The table below lists the band gap and formation energy of 10 crystals of space group P-6m2 that contain oxygen, all of which I calculated with r2SCAN in VASP.

| crystal | band gap (eV) | formation energy (eV/atom) |
|---|---|---|
| ZrSiO4 | 5.40 | -3.24 |
| HfSiO4 | 5.35 | -3.30 |
| YSc2AlO6 | 3.99 | -3.54 |
| Mg3ZnO4 | 3.01 | -2.63 |
| Sc2AlBiO6 | 2.29 | -2.79 |
| Cs6CuAgO2 | 1.70 | -0.60 |
| Ga2CuAgO4 | 0.64 | -1.49 |
| ZnGa2GeO6 | 0.00 | -1.69 |
| In4SeSO4 | 0.00 | -1.35 |
| ZnCd2O3 | 0.00 | -1.25 |

There is a rough trend in the table. The crystals with a larger band gap usually have a lower formation energy. I noticed at least one case that does not fit. With 1.70 eV, the band gap of Cs6CuAgO2 is larger than the 0.00 eV of ZnGa2GeO6, but the formation energy of Cs6CuAgO2 is higher, at -0.60 eV/atom against -1.69 eV/atom.